### Computed band gap, Young's modulus and lattice parameter a for a set of crystals of space group P-43m that contain carbon

This data set lists the band gap, Young's modulus and lattice parameter a of 6 crystals of space group P-43m that contain carbon, all calculated with LDA in GPAW 26.7.0.

| crystal | band gap (eV) | Young's modulus (GPa) | a (Å) |
|---|---|---|---|
| SnC7 | 1.391 | 528.2 | 3.961 |
| Si3SnC4 | 1.740 | 368.0 | 4.494 |
| SiSn3C4 | 1.711 | 264.4 | 4.815 |
| Ge5C3 | 0.000 | 241.8 | 4.828 |
| Si4Ge3C | 0.000 | 163.4 | 5.209 |
| Ge7C | 0.000 | 133.2 | 5.362 |

The Young's modulus and the lattice parameter a put the crystals in exactly opposite orders throughout the table. Of all entries, SnC7 has the highest Young's modulus, at 528.2 GPa, while Ge7C has the lowest Young's modulus, at 133.2 GPa.